## Results for crystals of space group P4/mmm: Fermi velocity and density of states near the Fermi level

The table lists the Fermi velocity and density of states near the Fermi level of 6 crystals of space group P4/mmm, calculated with PW91 in PySCF 2.15.1. All calculations use structures relaxed beforehand with r2SCAN. The mean atomic mass in the table follows from the formula and is not a calculated result.

```
crystal  mean Fermi velocity (×10⁵ m/s)  DOS within 0.2 eV of the Fermi level (states/eV per atom)  mean atomic mass (u)
TiTaRu2                             3.0                                                      0.824                107.74
TiNbRu2                             3.1                                                      0.808                 85.73
ZnCdTe2                             5.1                                                      0.494                108.25
ZnGeTe2                             6.0                                                      0.242                 98.30
TiAlRu2                             3.9                                                      0.621                 69.25
HgZnTe2                             7.8                                                      0.435                130.29
```

The highest Fermi velocity belongs to HgZnTe2 (7.8 ×10⁵ m/s), the lowest to TiTaRu2 (3.0 ×10⁵ m/s). Where the Fermi velocity is higher, the density of states near the Fermi level is mostly lower. HgZnTe2 departs from this tendency: its Fermi velocity is higher than that of ZnGeTe2 (7.8 ×10⁵ m/s against 6.0 ×10⁵ m/s), yet its density of states near the Fermi level is higher (0.435 states/eV per atom against 0.242 states/eV per atom). Averaged over the 3 crystals that contain tellurium, the Fermi velocity is 6.3 ×10⁵ m/s, compared with 3.3 ×10⁵ m/s for the rest.